Below you will find formation energy and transverse speed of sound of 13 crystals that contain gallium. The numbers come from SevenNet-l3i5+D3(BJ) calculations run in SevenNet. Keep in mind that the mean atomic mass is taken from the formula rather than calculated.

| crystal | formation energy (eV/atom) | transverse speed of sound (km/s) | mean atomic mass (u) |
|---|---|---|---|
| GaIn5Sb5As (Cm) | −0.06 | 1.55 | 111 |
| GaIn2Sb3 (Cc) | −0.06 | 1.56 | 111 |
| Ga3In4As7 (R3m) | −0.21 | 2.13 | 85 |
| GaInAs2 (P3m1) | −0.21 | 2.13 | 84 |
| BaGaBCl2O3 (P6_3/m) | −2.26 | 2.14 | 42 |
| GaInCu2O4 (P-3m1) | −1.20 | 2.66 | 47 |
| ScAlGa2S6 (R3) | −1.11 | 2.77 | 40 |
| YAl2Ga2InN6 (C2) | −0.88 | 3.33 | 40 |
| YGa2InO6 (P-3m1) | −2.28 | 3.40 | 44 |
| AlGa2InO6 (P-3m1) | −2.05 | 3.44 | 38 |
| Sc3AlGa2N6 (Cm) | −1.30 | 3.53 | 32 |
| MgZnAlGa3O8 (R3m) | −2.24 | 3.84 | 32 |
| Ga2SiO5 (Pnnm) | −2.23 | 3.87 | 31 |

The transverse speed of sound is highest for Ga2SiO5, at 3.87 km/s, and lowest for GaIn5Sb5As, at 1.55 km/s. In most cases a higher transverse speed of sound goes along with a lower mean atomic mass. YGa2InO6 goes against this: its transverse speed of sound is higher than that of ScAlGa2S6 (3.40 km/s against 2.77 km/s), yet its mean atomic mass is higher (44 u against 40 u).